The table below lists the density and minimum direct gap of 10 crystals of two elements, which we calculate with revPBE+D3(BJ) in Quantum ESPRESSO.

| crystal | structure | density (g/cm³) | minimum direct gap (eV) |
|---|---|---|---|
| CdCl2 | P4_2/nmc | 4.045 | 2.76 |
| BeTe | wurtzite | 5.317 | 2.90 |
| Bi2Se3 | R-3m | 7.923 | 0.15 |
| SiO2 | I4_1/amd | 3.901 | 7.12 |
| AgBr | rock salt | 6.685 | 2.77 |
| ZnCl2 | P4_2/nmc | 3.207 | 3.93 |
| CdSe | zinc blende | 5.612 | 0.69 |
| ZnSe2 | Pa-3 | 6.171 | 0.89 |
| AlN | wurtzite | 3.302 | 4.36 |
| CuBr | rock salt | 6.525 | 1.51 |

In most cases, a crystal with a larger minimum direct gap has a lower density. AgBr and CdSe go against this tendency: AgBr has the larger minimum direct gap (2.77 eV against 0.69 eV), yet its density is higher (6.685 g/cm³ against 5.612 g/cm³). The 3 crystals that contain selenium have a mean density of 6.569 g/cm³, the others a mean of 4.712 g/cm³. The density ranges from 3.207 g/cm³ for ZnCl2 to 7.923 g/cm³ for Bi2Se3.